Here we look at 6 crystals of three elements. Their maximum atomic spin moment and volume per atom were calculated with HSE06 in the unnamed plane-wave code and are given in the table. Note for the mean atomic mass: it comes from the formula alone, not from the calculations.

```json
[
  {"crystal": "Mg2NiO3", "structure": "Immm", "max. spin moment of an atom (μB)": 1.7, "mean atomic mass (u)": 25.9, "volume per atom (Å³)": 9.19},
  {"crystal": "V2WO6", "structure": "P4_2/mnm", "max. spin moment of an atom (μB)": 1.6, "mean atomic mass (u)": 42.4, "volume per atom (Å³)": 10.58},
  {"crystal": "VSnO4", "structure": "Cmmm", "max. spin moment of an atom (μB)": 0.9, "mean atomic mass (u)": 38.9, "volume per atom (Å³)": 10.81},
  {"crystal": "GdGaO3", "structure": "R3c", "max. spin moment of an atom (μB)": 6.9, "mean atomic mass (u)": 55.0, "volume per atom (Å³)": 11.28},
  {"crystal": "SrFeO3", "structure": "cubic perovskite", "max. spin moment of an atom (μB)": 3.6, "mean atomic mass (u)": 38.3, "volume per atom (Å³)": 11.28},
  {"crystal": "GdGaO3", "structure": "C2/m", "max. spin moment of an atom (μB)": 6.9, "mean atomic mass (u)": 55.0, "volume per atom (Å³)": 12.90}
]
```

GdGaO3 (C2/m) has the largest volume per atom here, 12.90 Å³, while Mg2NiO3 has the smallest volume per atom, 9.19 Å³. The volume per atom and the maximum atomic spin moment mostly rise together here. Not every pair fits. VSnO4 has a volume per atom of 10.81 Å³ and Mg2NiO3 one of 9.19 Å³, so the volume per atom of VSnO4 is larger, but the maximum atomic spin moment of VSnO4 is smaller: 0.9 μB, compared with 1.7 μB for Mg2NiO3.